## Calculated values of electron affinity, minimum direct gap and ionisation energy across films with (11-20) faces

The table that follows reports the electron affinity, minimum direct gap and ionisation energy of 18 films with (11-20) faces, each calculated with PW91 in VASP. All structures had previously been relaxed with PBEsol, a different method from the one used for the properties.

```
crystal            crystal structure             film  electron affinity (eV)  minimum direct gap (eV)  ionisation energy (eV)
LiTaO3(11-20)                    R3c           10.3 Å                     3.4                      3.5                     6.9
Na2TaNbO6(11-20)                 R-3           11.0 Å                     3.8                      2.8                     6.6
MgZnTe2(11-20)                   R3m            4.4 Å                     3.1                      2.6                     5.7
SiGe3(11-20)                    P3m1  5.9 Å, H-capped                     3.1                      2.3                     5.1
ZnHgSeS(11-20)                  P3m1            4.0 Å                     3.8                      2.1                     5.9
GaAlP2(11-20)                    R3m           11.6 Å                     4.4                      1.7                     5.6
Si(11-20)                   P6_3/mmc  9.6 Å, H-capped                     3.5                      1.7                     4.8
AlAgO2(11-20)               P6_3/mmc            7.2 Å                     3.7                      1.6                     5.2
CdHgTeS(11-20)                  P3m1            6.5 Å                     4.0                      1.5                     5.5
ScInN2(11-20)                   P3m1            7.1 Å                     3.3                      1.5                     4.6
SnPb4TeSe4(11-20)                R3m            4.3 Å                     3.4                      1.3                     4.6
Sn2TeS(11-20)                   R-3m            8.5 Å                     3.9                      0.7                     4.5
GaInAs2(11-20)                   R3m            6.2 Å                     4.7                      0.7                     5.0
CaIn2P2(11-20)              P6_3/mmc            4.0 Å                     3.5                      0.7                     4.1
VGaC2(11-20)                  P6_3mc            6.6 Å                     4.1                      0.6                     4.6
SnPbTeS(11-20)                   R3m            6.5 Å                     4.0                      0.5                     4.4
AgInTe2(11-20)                   R3m            6.9 Å                     4.6                      0.4                     5.0
Al2AsP(11-20)                    R3m            5.9 Å                     5.2                      0.3                     5.5
```

The minimum direct gap and the ionisation energy largely move together, so a larger minimum direct gap mostly comes with a higher ionisation energy. Compare ScInN2(11-20) with Al2AsP(11-20). The minimum direct gap is larger for ScInN2(11-20) (1.5 eV against 0.3 eV), but the ionisation energy of ScInN2(11-20) is lower (4.6 eV against 5.5 eV). The same kind of exception also appears for Sn2TeS(11-20) and AgInTe2(11-20), where the larger minimum direct gap belongs to Sn2TeS(11-20) (0.7 eV against 0.4 eV) and yet the ionisation energy of Sn2TeS(11-20) is lower, at 4.5 eV compared with 5.0 eV for AgInTe2(11-20). The minimum direct gap ranges from 0.3 eV for Al2AsP(11-20) up to 3.5 eV for LiTaO3(11-20). The mean minimum direct gap is 2.6 eV among the 3 crystals that contain oxygen and 1.2 eV among the rest.